The table lists 11 crystals of space group Cmc2_1 with their volume per atom and band gap, all calculated with optB88-vdW in SIESTA 5.4.2.

| crystal | volume per atom (Å³) | band gap (eV) |
|---|---|---|
| Al2BN3 | 8.98 | 4.9 |
| LiSi2N3 | 9.98 | 5.2 |
| NaSi2N3 | 10.87 | 4.4 |
| GeO | 15.37 | 1.8 |
| GeSnO2 | 16.99 | 1.5 |
| SnO | 18.24 | 1.3 |
| GeSnS2 | 24.29 | 0.9 |
| GeSnSe2 | 27.28 | 0.4 |
| RbNaS3 | 27.44 | 1.1 |
| RbKS3 | 28.18 | 1.2 |
| Li2AgI3 | 34.27 | 3.1 |

The band gap ranges from 0.4 eV for GeSnSe2 up to 5.2 eV for LiSi2N3. As a tendency, the crystals with the larger band gaps are those with the smaller volumes per atom, with some exceptions. Compare Li2AgI3 and GeSnS2: the band gap is 3.1 eV for Li2AgI3 and 0.9 eV for GeSnS2, while the volume per atom is 34.27 Å³ and 24.29 Å³. So here the larger band gap goes with the larger volume per atom. Averaged over the 3 crystals that contain nitrogen, the band gap is 4.8 eV. Over the rest it is 1.4 eV.